# Crystals that contain fluorine, with calculated effective electron mass and band gap

GPAW was used to calculate the effective electron mass and band gap of 9 crystals that contain fluorine with LDA, and the results were entered in the table. The geometries used here came from an earlier relaxation with r2SCAN+D3(BJ).

```
crystal              electron mass (mₑ)  band gap (eV)
H3C8NOF2 (P2_1/c)                   4.0          0.926
BrF3 (Cmc2_1)                       1.4          2.043
MgAg2F12 (P-4m2)                    0.8          0.556
PbF4 (I4/mmm)                       0.7          2.028
CaPbF4 (P4/nmm)                     0.6          3.913
SrPbF4 (P4/nmm)                     0.6          3.967
BaPbF4 (P4/nmm)                     0.6          3.972
SnBr2F2 (Cmmm)                      0.4          1.042
Na4SrTe2F2 (P4/mmm)                 0.4          0.477
```

No clear relation between the band gap and the effective electron mass appeared in this table.

As is usual with LDA, the calculated band gaps were expected to be smaller than measured values.